Crystals of three elements: calculated mean nearest-neighbour distance and density

We calculated the mean nearest-neighbour distance and density of 15 crystals of three elements with PBEsol+D3 in SIESTA 5.4.2. The results are collected in the table below. The mean atomic mass in the table is not a result of the calculations. It follows directly from the chemical formula.

| crystal | structure | mean atomic mass (u) | mean nearest-neighbour distance (Å) | density (g/cm³) |
|---|---|---|---|---|
| KNa3H4 | Pm-3m | 14.0 | 2.5107 | 1.5 |
| KNO2 | Imm2 | 21.3 | 1.6455 | 2.0 |
| Ca4H3F5 | P-43m | 21.5 | 2.3316 | 2.7 |
| Al2PN | Cm | 24.7 | 2.0313 | 2.8 |
| SiGe3O8 | C2/m | 31.2 | 1.8326 | 5.7 |
| Al2SeS | P6_3mc | 41.2 | 2.3869 | 3.0 |
| Al4As3P | P-43m | 45.5 | 2.4157 | 3.4 |
| Mg6SiSn2 | Immm | 45.7 | 2.7878 | 3.2 |
| Ga4As3P | P-43m | 66.8 | 2.4046 | 5.0 |
| Mg5Te4Se | I-4 | 71.1 | 2.6773 | 3.8 |
| In3AsP2 | Imm2 | 80.2 | 2.5591 | 5.1 |
| HgAl2Se4 | I-4 | 81.5 | 2.4483 | 5.4 |
| AlIn3As4 | P-43m | 83.9 | 2.5347 | 5.2 |
| In4As3P | P-43m | 89.4 | 2.5920 | 5.4 |
| As2Te2Se | R-3m | 96.8 | 2.8234 | 6.3 |

In general, the mean atomic mass is higher where the mean nearest-neighbour distance is larger, although there are exceptions. The tendency does not hold for KNa3H4 and SiGe3O8. For KNa3H4, the mean nearest-neighbour distance is 2.5107 Å and the mean atomic mass is 14.0 u. For SiGe3O8, they are 1.8326 Å and 31.2 u. So KNa3H4 has the larger mean nearest-neighbour distance but the lower mean atomic mass. The mean nearest-neighbour distance of Al4As3P is 2.4157 Å and that of HgAl2Se4 is 2.4483 Å, almost the same. Their mean atomic masses, 45.5 u and 81.5 u, differ clearly. The largest mean nearest-neighbour distance in the table belongs to As2Te2Se (2.8234 Å), and the smallest to KNO2 (1.6455 Å). The series Al4As3P 2.4157 Å, Ga4As3P 2.4046 Å, In4As3P 2.5920 Å differs in one element only, which moves down a group of the periodic table. Along the series the mean nearest-neighbour distance goes up at some steps and down at others.